## Crystals that contain aluminium: mean nearest-neighbour distance, band gap and formation energy

We compute the mean nearest-neighbour distance, band gap and formation energy of 9 crystals that contain aluminium with r2SCAN, using VASP 6.6.1, and collect the results in the table.

| crystal | mean nearest-neighbour distance (Å) | band gap (eV) | formation energy (eV/atom) |
|---|---|---|---|
| Al3InSb3N (R3m) | 2.279 | 0.0 | -0.184 |
| AlCu2Ir (R3m) | 2.470 | 0.0 | -0.269 |
| TiAl6W (P4/mmm) | 2.684 | 0.0 | -0.325 |
| NbAl (P4/mmm) | 2.827 | 0.0 | -0.346 |
| Al4InAs4N (R3m) | 2.311 | 0.0 | -0.463 |
| Al8CoNi4Ag (P2/m) | 2.415 | 0.0 | -0.492 |
| Al4As2PN (R3m) | 2.220 | 0.2 | -0.600 |
| Sc2Al2InN5 (Immm) | 2.122 | 1.8 | -1.293 |
| Sc3AlCu2O8 (R-3m) | 1.961 | 0.0 | -2.735 |

- At -0.184 eV/atom, the formation energy of Al3InSb3N exceeds that of every other crystal here, and at -2.735 eV/atom, the formation energy of Sc3AlCu2O8 falls below all the rest.
- Where the mean nearest-neighbour distance is larger, the formation energy is usually higher too.
- NbAl and Al3InSb3N run against this tendency: NbAl has the larger mean nearest-neighbour distance of the two (2.827 Å against 2.279 Å), yet its formation energy, -0.346 eV/atom, is lower than that of Al3InSb3N, -0.184 eV/atom.